For 16 antimony-doped crystals, the substitution energy, maximum gap near the Fermi level and distance to the site's neighbours were calculated with r2SCAN. The program used was VASP. The table below shows the results.

| crystal | crystal structure | defect | substitution energy (eV) | max. gap near the Fermi level (eV) | mean distance to neighbours (Å) |
|---|---|---|---|---|---|
| Si5Ge7 | P3m1 | Sb-doped, cell of 36 atoms | 1.002 | 0.2 | 2.63 |
| Ge4Te3Se | Pm | Sb-doped, cell of 32 atoms | 0.857 | 0.3 | 2.75 |
| Hf3N4 | I-43d | Sb-doped, cell of 28 atoms | 7.758 | 0.5 | 2.39 |
| Zn5Te4S | R3m | Sb-doped, cell of 40 atoms | 2.220 | 0.5 | 2.89 |
| HgS | P3_221 | Sb-doped, cell of 24 atoms | 1.340 | 0.6 | 2.66 |
| BaAg2SnS4 | I222 | Sb-doped, cell of 32 atoms | 1.736 | 0.7 | 2.50 |
| Si5Ge9 | R3m | Sb-doped, cell of 42 atoms | 1.219 | 0.7 | 2.62 |
| Cd4Te3Se | Pmm2 | Sb-doped, cell of 32 atoms | 2.104 | 0.8 | 2.76 |
| MgHfIn2O6 | P-3m1 | Sb-doped, cell of 40 atoms | 3.863 | 1.0 | 2.34 |
| SnS2 | – | Sb-doped, sheet, cell of 36 atoms | 2.495 | 1.0 | 2.92 |
| BeCd3S4 | P-43m | Sb-doped, cell of 32 atoms | 3.128 | 1.1 | 2.43 |
| CaMg2Bi2 | P-3m1 | Sb-doped, cell of 30 atoms | -0.431 | 1.1 | 3.06 |
| BP | wurtzite | Sb-doped, cell of 72 atoms | 2.708 | 1.2 | 2.16 |
| Zn2TeSe | P-4m2 | Sb-doped, cell of 32 atoms | 2.255 | 1.2 | 2.58 |
| TiSi4C5 | R3m | Sb-doped, cell of 40 atoms | 3.544 | 1.7 | 2.07 |
| Mg2ZnO3 | P-3m1 | Sb-doped, cell of 36 atoms | 4.009 | 1.9 | 2.30 |

Crystals with a larger distance to the site's neighbours mostly have a lower substitution energy. This is a tendency, not a strict rule. Sb-doped SnS2 and Sb-doped Si5Ge9 do not follow this tendency. Sb-doped SnS2 has the larger distance to the site's neighbours (2.92 Å against 2.62 Å), but its substitution energy is higher (2.495 eV against 1.219 eV). Two conventions apply to the defect energies: the defects are neutral, and atoms are exchanged with the pure elements.